### Table of elastic constant C44 and elastic constant C12 for crystals that contain arsenic

Elastic constant C44 and elastic constant C12 of 16 crystals that contain arsenic, from r2SCAN+rVV10 calculations in VASP 6.6.1.

```
crystal             C44 (GPa)  C12 (GPa)
TiAs (rock salt)        49.40       42.0
InAs (wurtzite)         22.89       44.7
MoAsBr (R3m)            17.27       41.0
ZrAs (rock salt)        39.78       36.1
InAs (Pa-3)             31.63       38.8
As2Te2Se (R-3m)         15.60       22.5
In3AsP2 (P3m1)          28.12       45.0
AlGa2SbAs2 (P3m1)       34.08       41.4
InAs (zinc blende)      37.65       47.8
Ga3As2P (I-4m2)         62.79       29.1
NiAs2O6 (P-31m)         77.65      172.4
GaIn3As4 (P-43m)        42.04       48.2
Al3SbAs2 (I-4m2)        49.87       28.7
In4AsN3 (P-43m)         53.70       93.1
Al3As2P (I-4m2)         60.51       32.3
BAsO4 (I-4)             57.08      -11.6
```

The highest elastic constant C44 belongs to NiAs2O6 at 77.65 GPa, the lowest elastic constant C44 to As2Te2Se at 15.60 GPa. Elastic constant C44 shows no clear dependence on elastic constant C12 among these crystals.